We calculated the density and volume per atom for 11 crystals that contain sodium, using MACE-MPA-0+D3(BJ) in MACE, and collected the results in the table that follows. We didn't calculate the mean atomic mass. You can read it off the chemical formula.

| crystal | density (g/cm³) | mean atomic mass (u) | volume per atom (Å³) |
|---|---|---|---|
| NaBH8O7 (P-1) | 1.74 | 9 | 8.7 |
| NaCoO2 (P-3m1) | 4.91 | 28 | 9.6 |
| NaLiCO3 (C2/m) | 2.30 | 15 | 10.8 |
| NaMnO2 (P-1) | 4.09 | 27 | 11.2 |
| Na3LiNb4O12 (C2) | 3.89 | 32 | 13.7 |
| NaLiY2S4 (C2/m) | 3.37 | 42 | 20.7 |
| Na2Se (antifluorite) | 2.73 | 42 | 25.3 |
| NaBr (rock salt) | 3.32 | 51 | 25.8 |
| RbNaS3 (Cmc2_1) | 2.52 | 41 | 26.9 |
| NaSrIn3P4 (P-43m) | 3.90 | 64 | 27.4 |
| NaLaTe2 (R-3m) | 5.24 | 104 | 33.0 |

Looking across the table, a higher mean atomic mass tends to come with a larger volume per atom. The tendency does not hold for every pair. NaLiY2S4 has the higher mean atomic mass (42 u against 41 u for RbNaS3), yet its volume per atom of 20.7 Å³ is smaller than that of RbNaS3, at 26.9 Å³. If you run down the column, NaLaTe2 has the largest volume per atom at 33.0 Å³, and NaBH8O7 has the smallest at 8.7 Å³.